**Calculated mean nearest-neighbour distance and formation energy of crystals that contain germanium**

SIESTA calculations with LDA gave the mean nearest-neighbour distance and formation energy of the 10 crystals that contain germanium tabulated below.

```
crystal,structure,mean nearest-neighbour distance (Å),formation energy (eV/atom)
GeBi4Te7,P-3m1,3.0495,-0.2060
Ge4TeSeS2,C2/m,2.7325,-0.3221
AlAgGe,half-Heusler,2.6323,0.1250
WMoSi2Ge2,Aem2,2.6129,-0.2738
Si4Ge5Pb,R3m,2.4315,0.1311
NiPd2PtGe4,Pm,2.4290,-0.4227
Ni2SiGe,Pmn2_1,2.2841,-0.4507
Ba2GeSnO6,P4/mmm,2.1234,-2.5508
WGeO4,P4/mmm,2.0824,-1.9057
Cd2SiGeO6,R3,1.8862,-2.1731
```

Where the formation energy is higher, the mean nearest-neighbour distance is mostly larger as well. The tendency fails for Si4Ge5Pb compared with Ge4TeSeS2: formation energy 0.1311 eV/atom against -0.3221 eV/atom, yet mean nearest-neighbour distance 2.4315 Å against 2.7325 Å, so its mean nearest-neighbour distance is smaller despite its higher formation energy. The formation energy ranges from -2.5508 eV/atom for Ba2GeSnO6 to 0.1311 eV/atom for Si4Ge5Pb.